**Calculated effective electron mass and band gap for crystals that contain nitrogen**

The values in this table were calculated, not taken from elsewhere: effective electron mass and band gap for 17 crystals that contain nitrogen, from SCAN runs in VASP. The structures were not relaxed in these runs, as that had already been done with PBEsol.

| crystal | structure | electron mass (mₑ) | band gap (eV) |
|---|---|---|---|
| ScAl2Ga3N6 | P31m | 0.24 | 3.2 |
| Al3PN2 | Cmc2_1 | 0.39 | 2.9 |
| ScAl2N3 | I-4m2 | 0.48 | 2.9 |
| Al2Ga3InN6 | Cm | 0.21 | 2.1 |
| Hf5SiN8 | F-43m | 0.30 | 1.4 |
| Y3InN4 | I4/mmm | 0.22 | 1.3 |
| AlGa3In2N6 | Cm | 0.15 | 1.3 |
| YAlN2 | R-3m | 0.33 | 1.1 |
| Zr5SiN8 | F-43m | 0.30 | 1.1 |
| Sc3GaIn3N7 | R3m | 0.37 | 1.0 |
| Zn6AlGa2BN8 | P1 | 0.25 | 1.0 |
| ScAlN2 | R-3m | 0.38 | 0.9 |
| Ga2InN3 | P3m1 | 0.10 | 0.7 |
| ScIn3B2N6 | Cm | 0.21 | 0.7 |
| Li6AsN | P-6m2 | 0.31 | 0.7 |
| MgGeN2 | P3m1 | 0.14 | 0.4 |
| TaRuCN | R3m | 0.56 | 0.4 |

- The effective electron mass ranged from 0.10 mₑ for Ga2InN3 up to 0.56 mₑ for TaRuCN.
- In this table the effective electron mass and the band gap showed no clear relation.
- Averaged over the 6 crystals that contain indium, the effective electron mass was 0.21 mₑ. For the others the mean was 0.33 mₑ.

The calculations did not establish that every crystal here can be made. Several are known only on paper.